# Calculated outward shift of the neighbours and maximum shift of a host atom of point defects in crystals that contain arsenic

Using PBEsol as implemented in GPAW, we computed the outward shift of the neighbours and maximum shift of a host atom of 11 point defects in crystals that contain arsenic. The table below summarizes these values.

| crystal | crystal structure | defect | mean outward shift of neighbours (Å) | max. shift of a host atom (Å) |
|---|---|---|---|---|
| AlGa4As5 | Imm2 | As vacancy (next to 2 Al and 2 Ga), cell of 29 atoms | -0.29 | 0.3 |
| Ga5BAs6 | Pmm2 | Ga vacancy (site 3 of 3), cell of 23 atoms | -0.32 | 0.3 |
| Ga3AlAs4 | Amm2 | Ga vacancy (site 1 of 2), cell of 31 atoms | -0.26 | 0.3 |
| BAs | zinc blende | B-on-As antisite, cell of 54 atoms | -0.24 | 0.2 |
| AlGaIn2As4 | R3m | In-on-As antisite (next to 4 In), cell of 32 atoms | 0.11 | 0.2 |
| AlAs | zinc blende | Al vacancy, cell of 31 atoms | -0.17 | 0.2 |
| Ga2SbAs | P-4m2 | Sb-on-As antisite, cell of 32 atoms | 0.13 | 0.1 |
| AlGa5As6 | Cm | As-on-Ga antisite (site 2 of 5), cell of 24 atoms | 0.09 | 0.1 |
| AlGa3Sb3As | R3m | Al-on-Sb antisite (site 2 of 3), cell of 32 atoms | -0.10 | 0.1 |
| Al6AsP5 | P3m1 | Al vacancy (site 1 of 6), cell of 47 atoms | -0.02 | 0.1 |
| SrZrAs2 | R-3m | Sr vacancy, cell of 27 atoms | -0.04 | 0.1 |

The largest outward shift of the neighbours in the table belongs to the Sb-on-As antisite in Ga2SbAs (0.13 Å), and the smallest belongs to the Ga vacancy in Ga5BAs6 (-0.32 Å). In general, the maximum shift of a host atom is smaller where the outward shift of the neighbours is larger, although the trend is not strict. The trend does not hold for the In-on-As antisite in AlGaIn2As4 and the Al-on-Sb antisite in AlGa3Sb3As. Although the outward shift of the neighbours of the In-on-As antisite in AlGaIn2As4, 0.11 Å, is larger than that of the Al-on-Sb antisite in AlGa3Sb3As, -0.10 Å, its maximum shift of a host atom is larger, at 0.2 Å against 0.1 Å.